Computed mean nearest-neighbour distance, effective hole mass and band gap of selected crystals of space group P4/nmm

The table below lists the mean nearest-neighbour distance, effective hole mass and band gap of 6 crystals of space group P4/nmm, as calculated with WC in SIESTA.

\begin{tabular}{lrrr}
\hline
crystal & mean nearest-neighbour distance (Å) & hole mass (mₑ) & band gap (eV) \\
\hline
BaBrF & 2.8666 & 1.032 & 5.13 \\
SrHCl & 2.6613 & 4.342 & 4.04 \\
LiBeBi & 2.7150 & 0.145 & 0.31 \\
LiBeAs & 2.4271 & 0.281 & 1.07 \\
CaLiSb & 2.9458 & 0.257 & 0.83 \\
BaClF & 2.8140 & 1.481 & 5.71 \\
\hline
\end{tabular}

At the upper end of the effective hole mass values stands SrHCl, with 4.342 mₑ. At the lower end stands LiBeBi, with 0.145 mₑ. Taken as a whole, the data suggest that a larger band gap is usually accompanied by a larger effective hole mass. The tendency does not hold for BaBrF and SrHCl. With a band gap of 5.13 eV, BaBrF exceeds SrHCl (4.04 eV) in this respect, but its effective hole mass of 1.032 mₑ is smaller than that of SrHCl, which is 4.342 mₑ. Band gaps calculated with WC are usually smaller than measured ones.